The entries in the table are the mean nearest-neighbour distance and layer spacing of 12 sheets that contain selenium, computed with SevenNet-l3i5+D3(BJ) in SevenNet.

| crystal | form | mean nearest-neighbour distance (Å) | layer spacing (Å) |
|---|---|---|---|
| Sb2Te2Se | turned 180°, Se over a deeper Te | 2.95 | 10.0062 |
| Bi2TeSe2 | parallel, Se over Se | 2.94 | 10.9711 |
| Sb4Te3Se3 | 2 layers | 2.91 | 9.7550 |
| Sb2TeSe2 | 3 layers | 2.91 | 9.4991 |
| Bi2Se3 | parallel, Se over a deeper Se | 2.90 | 9.5356 |
| Sb4Te4SeS | 2 layers | 2.83 | 9.9548 |
| ZrSe2 | 4 layers | 2.69 | 6.1194 |
| GaIn3Te2Se2 | 2 layers | 2.65 | 8.7081 |
| Al2TeSe | 4 layers | 2.56 | 8.6773 |
| MoSe2 | 5 layers | 2.53 | 6.4463 |
| GeSeS | turned 180°, Se over Se | 2.48 | 5.7069 |
| Mo2Se3S | 2 layers | 2.47 | 6.4391 |

The mean nearest-neighbour distance ranges from 2.47 Å for Mo2Se3S to 2.95 Å for Sb2Te2Se. Crystals with a larger mean nearest-neighbour distance tend to have a larger layer spacing as well, although the trend is not without exceptions. Sb2TeSe2 and Sb4Te4SeS go against this trend. Sb2TeSe2 has the larger mean nearest-neighbour distance of the two (2.91 Å against 2.83 Å), yet its layer spacing, 9.4991 Å, is smaller than that of Sb4Te4SeS, 9.9548 Å.